The minimum direct gap and effective electron mass of 12 crystals that contain sulfur were obtained from PBE+D3 calculations performed with GPAW and are collected in the table. The crystal structures had been relaxed beforehand with PBEsol. Such calculations leave open whether all of these crystals can be produced, and some of them exist only on paper.

```
crystal     structure  minimum direct gap (eV)  electron mass (mₑ)
SiSnS4             C2                      1.7                0.67
Zn2Cd2SeS3       P3m1                      0.8                0.13
Zn4SeS3          P3m1                      1.7                0.16
ZnCd2HgS4        P3m1                      0.7                0.09
BeS2             Cccm                      1.1                0.28
Mg2ZnHgS4          Cm                      1.7                0.19
NaInS2         Pna2_1                      2.2                0.30
Cd4SeS3            Pm                      1.0                0.11
Zn3Hg3SeS5       P3m1                      0.4                0.07
CdS          wurtzite                      1.2                0.13
Zn4SeS3            Pm                      1.9                0.16
Zn3CdSeS3         R3m                      1.5                0.15
```

Crystals with a larger minimum direct gap tend to have a larger effective electron mass as well. Not every pair fits. For Zn4SeS3 (P3m1) the minimum direct gap is 1.7 eV and the effective electron mass is 0.16 mₑ. For BeS2 they are 1.1 eV and 0.28 mₑ. The effective electron mass of Zn4SeS3 (P3m1) is smaller, although its minimum direct gap is larger. The extremes of the effective electron mass are given by SiSnS4 with 0.67 mₑ at the upper end and by Zn3Hg3SeS5 with 0.07 mₑ at the lower end. For the 7 entries that contain zinc, the effective electron mass averages 0.14 mₑ. The remaining entries average 0.30 mₑ.